Calculated refractive index, Poisson's ratio and lattice parameter c of 6 crystals of space group Pmm2 that contain sulfur are given below. Method: PBEsol. Program: VASP.

| crystal | long-wavelength refractive index | Poisson's ratio | c (Å) |
|---|---|---|---|
| NaYSO | 1.951 | 0.398 | 5.535 |
| Mg3CdSeS3 | 2.185 | 0.361 | 5.734 |
| Mg3CdTeSeS2 | 2.293 | 0.362 | 5.898 |
| MgZn5S6 | 2.386 | 0.322 | 5.403 |
| Mg3CdTe2SeS | 2.401 | 0.359 | 6.091 |
| BeCdSeS | 2.553 | 0.316 | 5.693 |

The highest refractive index belongs to BeCdSeS, at 2.553. The lowest belongs to NaYSO, at 1.951. In most cases, the higher the refractive index, the lower the Poisson's ratio. Compare Mg3CdTeSeS2 and Mg3CdSeS3: refractive index 2.293 against 2.185, Poisson's ratio 0.362 against 0.361. Here the higher refractive index comes with a Poisson's ratio that is higher.